**The surface energy, density of states near the Fermi level and net spin moment per atom of films with (11-20) faces that contain copper**

Calculated values of the surface energy, density of states near the Fermi level and net spin moment per atom are given below for 12 films with (11-20) faces that contain copper. They were obtained with PBEsol, using VASP 6.6.1.

\begin{tabular}{lrrrrr}
\hline
crystal & crystal structure & film & surface energy (J/m²) & DOS within 0.2 eV of the Fermi level (states/eV per atom) & net moment per atom (μB) \\
\hline
MgZnCuO3(11-20) & P3m1 & 4.8 Å & 1.1 & 0.36 & 0.16 \\
La2CoCuO6(11-20) & R-3 & 10.9 Å & 1.0 & 0.64 & 0.17 \\
CoCu3(11-20) & R-3m & 7.5 Å & 2.1 & 0.74 & 0.40 \\
CoCu2Ag(11-20) & P3m1 & 6.5 Å & 1.5 & 0.71 & 0.43 \\
CoCu2Ru(11-20) & P3m1 & 5.1 Å & 2.5 & 0.99 & 0.44 \\
TaCo2Cu(11-20) & P3m1 & 5.3 Å & 1.8 & 1.15 & 0.60 \\
CoCuAg(11-20) & P3m1 & 4.0 Å & 1.6 & 0.89 & 0.62 \\
CrCuSe2(11-20) & R3m & 3.7 Å & 0.5 & 0.43 & 0.75 \\
CoCu(11-20) & WC type & 9.9 Å & 2.3 & 1.10 & 0.81 \\
FeNiCu(11-20) & P3m1 & 5.0 Å & 2.4 & 0.91 & 1.12 \\
Co2Cu(11-20) & CdI2 type & 6.2 Å & 2.5 & 0.96 & 1.13 \\
FeCu(11-20) & R-3m & 8.7 Å & 2.3 & 0.84 & 1.32 \\
\hline
\end{tabular}

Of all entries, the density of states near the Fermi level of TaCo2Cu(11-20) is the highest, with 1.15 states/eV per atom. The density of states near the Fermi level of MgZnCuO3(11-20) is the lowest, with 0.36 states/eV per atom. Crystals with a higher density of states near the Fermi level tend to have a higher surface energy as well. Comparison of TaCo2Cu(11-20) with FeNiCu(11-20) shows a departure from this pattern. The density of states near the Fermi level of TaCo2Cu(11-20) is higher (1.15 states/eV per atom compared with 0.91 states/eV per atom), whereas its surface energy is lower (1.8 J/m² compared with 2.4 J/m²).